# A computational survey of mean nearest-neighbour distance and surface energy in films that contain nitrogen

The table lists the mean nearest-neighbour distance and surface energy of 12 films that contain nitrogen, calculated at the SevenNet-l3i5 level with SevenNet.

```
crystal,crystal structure,film,mean nearest-neighbour distance (Å),surface energy (J/m²)
SiGeN2O(010),Cc,5.6 Å,1.677,1.836
Ga3AsPN(11-20),P3m1,3.7 Å,2.110,0.235
GaN(11-20),wurtzite,11.1 Å,1.926,1.585
ZnSiN2(11-20),P3m1,6.2 Å,1.770,1.036
Ti2CN(010),C2/m,7.5 Å,2.053,2.922
HfMoCN(11-20),P3m1,5.9 Å,2.058,1.961
Al2GaInN4(11-20),P3m1,8.1 Å,1.904,1.454
NbCr2WN2(100),P4/nmm,9.0 Å,2.005,2.491
NbN(11-20),WC type,13.2 Å,2.185,2.772
AlB3N4(11-20),P3m1,4.0 Å,1.525,1.056
Na3N(11-20),P6/mmm,4.4 Å,2.387,0.112
WMoN2(11-20),P3m1,7.4 Å,1.990,1.347
```

A comparison of the mean nearest-neighbour distance with the surface energy yields no discernible pattern across this set.